## Table of change in volume per atom and distance to the site's neighbours for point defects in crystals that contain indium

The following table gives the change in volume per atom and distance to the site's neighbours of 8 point defects in crystals that contain indium. The values are results of r2SCAN calculations carried out in VASP 6.6.1.

| crystal | crystal structure | defect | change in volume (%) | mean distance to neighbours (Å) |
|---|---|---|---|---|
| Sc4InN5 | Immm | 25% Hf | −0.102 | 2.237 |
| Sc3AlIn2N6 | Cm | 16.7% O | 0.266 | 2.318 |
| InCuSe2 | I-42d | 12.5% Si | −1.125 | 2.467 |
| InAuTe2 | R3m | As-doped, cell of 28 atoms | −1.057 | 2.473 |
| InAgSe2 | I-42d | 25% Zn | −0.128 | 2.492 |
| Ga3In2As5 | R3m | Pb-doped, cell of 30 atoms | 1.892 | 2.728 |
| InAu3 | Pmmn | 12.5% Cd | −0.308 | 2.957 |
| CaIn2 | P6_3/mmc | 8.33% Ag | −1.005 | 3.195 |

No crystal in the table exceeds Pb-doped Ga3In2As5 in change in volume per atom (1.892 %), and none falls below InCuSe2 with 12.5% Si (−1.125 %). No clear relation between the change in volume per atom and the distance to the site's neighbours appears in this table.